**Worked example: the formation energies of crystals of space group Pm**

The following table gives calculated values for the formation energies of 11 crystals of space group Pm. The calculations were carried out in Quantum ESPRESSO 7.5 with PBEsol. The mean atomic mass is included for comparison. It is fixed by the formula and is not a computed result.

| crystal | formation energy (eV/atom) | mean atomic mass (u) |
|---|---|---|
| Cr2Hg4As3I3 | 0.0211 | 126.0 |
| NbVRu2O8 | -1.8562 | 39.5 |
| Ni7PtSi6Ge2 | -0.5379 | 57.5 |
| ZrSi2GeO8 | -2.5870 | 29.0 |
| Al6GaSbN8 | -0.9944 | 29.1 |
| In2AsN | 0.0764 | 79.6 |
| CoNi2PdB4 | -0.2251 | 40.7 |
| Si3C3N8 | -0.2590 | 16.6 |
| In6Sb2AsP3 | -0.1259 | 91.7 |
| Al3CoNi3Pt | -0.5305 | 63.9 |
| MgCo3O4 | -1.1217 | 33.1 |

The formation energy ranges from -2.5870 eV/atom for ZrSi2GeO8 to 0.0764 eV/atom for In2AsN. There is a general tendency for the formation energy to be higher where the mean atomic mass is higher.

The tendency does not hold for every pair. Compare NbVRu2O8 and Si3C3N8: NbVRu2O8 has the higher mean atomic mass (39.5 u against 16.6 u), while its formation energy is lower (-1.8562 eV/atom against -0.2590 eV/atom). One more exception can be observed. Here Al3CoNi3Pt shows a higher mean atomic mass than CoNi2PdB4, with 63.9 u against 40.7 u, while the formation energy of Al3CoNi3Pt (-0.5305 eV/atom) is lower than that of CoNi2PdB4 (-0.2251 eV/atom). The crystals ZrSi2GeO8 and Al6GaSbN8 agree closely in mean atomic mass (29.0 u against 29.1 u) but differ markedly in formation energy (-2.5870 eV/atom against -0.9944 eV/atom). It is useful to divide the table into two groups. For the 3 crystals that contain oxygen, the mean formation energy is -1.8550 eV/atom. For the other crystals it is -0.3219 eV/atom.